### Table of minimum direct gaps for crystals that contain germanium

The minimum direct gaps shown here for 14 crystals that contain germanium come from PBE calculations run in SIESTA 5.4.2. These calculations start from structures that were relaxed with PBEsol beforehand. The mean atomic mass column comes straight from the chemical formula, not from the calculations.

```
crystal             minimum direct gap (eV)  mean atomic mass (u)
LuTaGe2O6 (P4/mmm)                     0.15                  59.7
Ru2SiGe (P2_1)                         0.28                  75.7
ZrSi5Ge6 (C2)                          0.52                  55.6
Si5Ge6Sn (C2)                          0.64                  57.9
Y2MoGeS8 (I-4m2)                       0.69                  50.2
GeC3 (Imm2)                            0.80                  27.2
Ag6MoGeS8 (Pm)                         0.88                  67.0
Si3Ge (R3m)                            1.15                  39.2
Si2Ge (P-3m1)                          1.25                  42.9
Ti2GeSnO8 (Pmmm)                       1.28                  34.6
HfTiGe2O8 (Immm)                       1.40                  41.6
HfGeO4 (R-3m)                          2.14                  52.5
SiGeSn2O8 (C2)                         2.68                  38.8
Si5GeN8 (Pm)                           4.22                  23.2
```

There is a general tendency here: the mean atomic mass is mostly lower where the minimum direct gap is larger. Not every pair fits. The minimum direct gap of HfGeO4 is larger than that of GeC3 (2.14 eV against 0.80 eV), and still the mean atomic mass of HfGeO4 is higher (52.5 u against 27.2 u). Si5GeN8 comes out on top for minimum direct gap with 4.22 eV, while LuTaGe2O6 sits at the bottom with 0.15 eV.